For 19 crystals of space group P4/mmm, elastic constant C13, elastic constant C33 and Young's modulus were computed with MACE at the MACE-MPA-0 level and are collected below.

```
crystal    C13 (GPa)  C33 (GPa)  Young's modulus (GPa)
TiTa3Ru2       172.3        243                  164.1
FeCo2Pt        160.8        304                  244.6
Al2Ni3Cu       144.3        205                  148.7
BaRu2PbO6      139.0        232                  150.0
SrCaRu2O6      138.8        241                  132.8
Al6Co5Rh       134.6        300                  282.0
NaLaTi2O6      130.3        319                  245.3
La2AlNiO6      128.0        270                  257.5
Al5PtW2        125.3        292                  104.2
ScRuBi2O6      113.3        263                  148.7
TiVB2           78.8        540                  358.0
ScAlIn2O6       75.5        241                  138.9
TiNbAsC         74.5        416                  241.4
Sr2VBiO6        64.5        256                  158.8
Mn6GePbC2       64.5        224                  165.2
Er2ZnSi         60.1        139                   41.3
KLaRu2Se6       52.8        140                   31.8
SrNbSeO2        32.6        134                  108.8
Mn6Zn2SeC       31.2        221                   94.9
```

Across the set, Young's modulus spans 31.8 GPa (KLaRu2Se6) to 358.0 GPa (TiVB2). The data show a tendency for elastic constant C33 to be higher where Young's modulus is higher. This does not hold for Mn6GePbC2 and Al5PtW2: Mn6GePbC2 has the higher Young's modulus (165.2 GPa against 104.2 GPa), but its elastic constant C33 is lower (224 GPa against 292 GPa).